The table below lists the volume per atom and formation energy of 10 crystals with the rock-salt structure, calculated with PET-OMAD-S in UPET 0.3.1.

| crystal | volume per atom (Å³) | formation energy (eV/atom) |
|---|---|---|
| PbTe | 33.4 | -0.373 |
| CdTe | 26.9 | -0.263 |
| ZnTe | 22.7 | -0.170 |
| TiSb | 21.0 | -0.353 |
| MgSe | 20.2 | -1.265 |
| ZnSe | 18.3 | -0.416 |
| ZnS | 15.8 | -0.559 |
| TaN | 10.5 | -1.085 |
| WC | 10.3 | 0.220 |
| WN | 10.0 | 0.108 |

Volume per atom and formation energy do not appear to be related in any clear way here.